### Table of band gap and density for crystals of space group P4mm that contain oxygen

This entry collects band gap and density for 8 crystals of space group P4mm that contain oxygen. The values come from LDA calculations carried out in GPAW. No calculation is needed for the mean atomic mass, which is determined by the formula.

```
crystal    mean atomic mass (u)  band gap (eV)  density (g/cm³)
AlSbO3                    39.35            1.0            5.913
LiSbO2                    40.17            1.3            4.818
BaTiO3                    46.64            1.8            6.263
LiNbO3                    29.57            1.9            4.107
ZrHfPb2O6                 78.01            2.1            9.368
ZrSnPb2O6                 72.03            2.3            8.832
Ba2ZrTiO6                 50.97            2.4            6.351
MgTiO3                    24.03            2.9            3.402
```

Of the crystals listed, ZrHfPb2O6 has the highest density (9.368 g/cm³) and MgTiO3 the lowest (3.402 g/cm³). As a rule, though not always, a higher mean atomic mass comes with a higher density. LiSbO2 and AlSbO3 run against this trend. The mean atomic mass of LiSbO2 is higher (40.17 u versus 39.35 u), while its density is lower (4.818 g/cm³ versus 5.913 g/cm³). More room per atom, 13.847 Å³ against 11.051 Å³, explains why LiSbO2 is less dense than AlSbO3 although its atoms are heavier. Density being mean atomic mass divided by volume per atom, the volume wins out here.

LDA tends to give band gaps below the measured values.